### Computed work function and density of states near the Fermi level for films with (001) faces

We calculated the work function and density of states near the Fermi level of 11 films with (001) faces with r2SCAN in GPAW. The results are collected in the table. The crystal structures were relaxed beforehand with PBEsol.

```
crystal	crystal structure	film	work function (eV)	DOS within 0.2 eV of the Fermi level (states/eV per atom)
Zr2Ag(001)	I4/mmm	11.9 Å	3.776	1.22
NbAl2(001)	–	12 Å, Nb at the surface	5.019	0.82
Co(001)	–	10 Å, Co at the surface	4.422	0.70
TiSi2(001)	Cmcm	3.6 Å	4.343	0.63
MoGe2(001)	–	8 Å, Ge at the surface	4.522	0.57
VWC2(001)	–	8 Å, W at the surface	4.336	0.53
NbC(001)	rock salt	13.3 Å	3.630	0.31
TaSi2(001)	I4/mmm	16.3 Å	4.170	0.28
HfN(001)	rock salt	13.6 Å	2.111	0.27
WSi2(001)	I4/mmm	15.7 Å	4.590	0.26
ZrB12(001)	Fm-3m	7.4 Å	5.431	0.20
```

Zr2Ag(001) shows the highest density of states near the Fermi level in the table, 1.22 states/eV per atom, while ZrB12(001) shows the lowest, 0.20 states/eV per atom. No clear link between the work function and the density of states near the Fermi level is apparent in these data.